Table of Poisson's ratio, elastic constant C33, elastic constant C11 and isotopically pure lattice thermal conductivity at 300 K for crystals that contain oxygen

Here you'll find 11 crystals that contain oxygen. For each, the Poisson's ratio, elastic constant C33, elastic constant C11 and isotopically pure lattice thermal conductivity at 300 K were calculated with PET-OMat-S in UPET.

| crystal | structure | Poisson's ratio | C33 (GPa) | C11 (GPa) | lattice thermal conductivity at 300 K, single isotopes (W/(m K)) |
|---|---|---|---|---|---|
| AlCuO2 | R-3m | 0.3048 | 526.81 | 279 | 47.77 |
| MgSiO3 | R3c | 0.2388 | 347.82 | 443 | 15.40 |
| AlGaIn2O6 | P-6m2 | 0.3001 | 274.37 | 268 | 16.14 |
| LiTaO3 | R3c | 0.2205 | 263.60 | 222 | 5.78 |
| ScGaIn2O6 | P-6m2 | 0.3194 | 240.77 | 246 | 10.15 |
| MgTiO3 | R3c | 0.2896 | 236.58 | 292 | 9.38 |
| Ba2HfTiO6 | P4mm | 0.2320 | 199.63 | 289 | 5.93 |
| CdP2O6 | P-31m | 0.2868 | 192.97 | 402 | 14.25 |
| Ba2ZrTiO6 | P4mm | 0.2375 | 181.96 | 278 | 4.86 |
| GeO2 | P3_221 | 0.2054 | 96.18 | 61 | 7.25 |
| RbAlC2O6 | R-3 | 0.2600 | 61.97 | 173 | 3.57 |

Among these, AlCuO2 has the highest isotopically pure lattice thermal conductivity at 300 K (47.77 W/(m K)) and RbAlC2O6 has the lowest isotopically pure lattice thermal conductivity at 300 K (3.57 W/(m K)). On the whole, a higher isotopically pure lattice thermal conductivity at 300 K goes along with a higher elastic constant C33 in this table.

CdP2O6 doesn't follow this tendency: its isotopically pure lattice thermal conductivity at 300 K is higher than that of LiTaO3 (14.25 W/(m K) against 5.78 W/(m K)), yet its elastic constant C33 is lower (192.97 GPa against 263.60 GPa). For the 3 crystals that contain aluminium, the mean isotopically pure lattice thermal conductivity at 300 K comes to 22.49 W/(m K). The remaining crystals average 9.12 W/(m K). These calculations don't settle whether all of the crystals can be made, and some have so far appeared only on paper.